Formation energy and lattice parameter a in crystals of space group R3m that contain selenium

The following table contains the formation energy and lattice parameter a of 8 crystals of space group R3m that contain selenium. None of the values are measured. They were obtained from calculations with revPBE+D3(BJ) in SIESTA.

```
crystal     formation energy (eV/atom)   a (Å)
BeHg4Te4Se                       -0.04  4.4307
ZnHg4Te4Se                       -0.11  4.5220
CdHg4Te4Se                       -0.12  4.5766
MgHg4Te4Se                       -0.23  4.5693
BiSbTe2Se                        -0.27  4.2649
BaMgTeSe                         -1.51  4.3872
CaMgTeSe                         -1.53  4.1424
SrMgTeSe                         -1.54  4.2638
```

The lattice parameter a and the formation energy tend to rise together: most crystals with a larger lattice parameter a also have a higher formation energy. Not every pair follows this rule. With 4.5766 Å against 4.4307 Å, CdHg4Te4Se has a larger lattice parameter a than BeHg4Te4Se, but its formation energy is lower: -0.12 eV/atom compared with -0.04 eV/atom. Averaged over the 4 crystals that contain mercury, the lattice parameter a is 4.5247 Å. For the remaining crystals the mean is 4.2646 Å.